Calculations with PET-MAD-S 1.6+D3(BJ) in UPET 0.3.1 gave the mean nearest-neighbour distance and longitudinal speed of sound of the 16 crystals that contain aluminium listed here.

<table>
<tr><th>crystal</th><th>structure</th><th>mean nearest-neighbour distance (Å)</th><th>longitudinal speed of sound (km/s)</th></tr>
<tr><td>V4AlGaBi2O16</td><td>P1</td><td>1.800</td><td>5.00</td></tr>
<tr><td>Al4N3F3</td><td>C2</td><td>1.855</td><td>8.68</td></tr>
<tr><td>Y3AlGa3InN8</td><td>Pm</td><td>2.005</td><td>6.18</td></tr>
<tr><td>Al2PN</td><td>R3m</td><td>2.016</td><td>8.77</td></tr>
<tr><td>Sc2AlIn3N6</td><td>Cm</td><td>2.020</td><td>6.53</td></tr>
<tr><td>YSc2Al3N6</td><td>P2/m</td><td>2.048</td><td>9.21</td></tr>
<tr><td>Al6Ga2P7N</td><td>Cm</td><td>2.217</td><td>7.47</td></tr>
<tr><td>AlCd2AgS4</td><td>I-42m</td><td>2.358</td><td>4.48</td></tr>
<tr><td>Al6As5P</td><td>P3m1</td><td>2.425</td><td>6.02</td></tr>
<tr><td>AlIn2As2P</td><td>Cm</td><td>2.452</td><td>4.73</td></tr>
<tr><td>AlGaAg2Se4</td><td>I-4</td><td>2.454</td><td>3.84</td></tr>
<tr><td>AlGaInAs3</td><td>P3m1</td><td>2.471</td><td>4.70</td></tr>
<tr><td>AlGa3In3As7</td><td>R3m</td><td>2.480</td><td>4.46</td></tr>
<tr><td>Al2In2SbAsP2</td><td>Pmm2</td><td>2.480</td><td>4.89</td></tr>
<tr><td>AlSb</td><td>wurtzite</td><td>2.662</td><td>4.58</td></tr>
<tr><td>AlGa3TlSb5</td><td>R3m</td><td>2.667</td><td>3.72</td></tr>
</table>

The calculated mean nearest-neighbour distance was largest for AlGa3TlSb5 (2.667 Å) and smallest for V4AlGaBi2O16 (1.800 Å). Crystals with a higher longitudinal speed of sound mostly had a smaller mean nearest-neighbour distance. YSc2Al3N6 and V4AlGaBi2O16 did not follow this tendency. YSc2Al3N6 had the higher longitudinal speed of sound of the two (9.21 km/s against 5.00 km/s), but its mean nearest-neighbour distance of 2.048 Å was larger than the 1.800 Å of V4AlGaBi2O16.